## Calculated formation energy and band gap of crystals of 5 elements

Here we look at 7 crystals of 5 elements. Their formation energy and band gap, as listed below, are results of calculations with PBE, performed in GPAW 26.7.0. Unlike the other columns, the mean atomic mass does not come from the calculations but from the formula of each crystal.

```
crystal,formation energy (eV/atom),mean atomic mass (u),band gap (eV)
Cu2AgTeS3Cl (Cm),-0.22,62,0.82
AlGa2In2SbAs4 (Cm),-0.28,82,0.00
NiPtRu2Si3Ge (Pm),-0.52,77,0.00
CoNiPt6Si4Ge4 (Cm),-0.52,106,0.00
Mg3ZnSi2Ge2N8 (P1),-0.73,28,2.97
ZrHfAlAsTe2 (Pmm2),-0.78,104,0.00
Ba3SrTa2In2O12 (I4mm),-2.58,64,0.82
```

Of the crystals in the table, Cu2AgTeS3Cl has the highest formation energy, −0.22 eV/atom, and Ba3SrTa2In2O12 has the lowest, −2.58 eV/atom. If we compare band gap and formation energy, no consistent pattern emerges in this set.

Measured band gaps are usually larger than those calculated with PBE.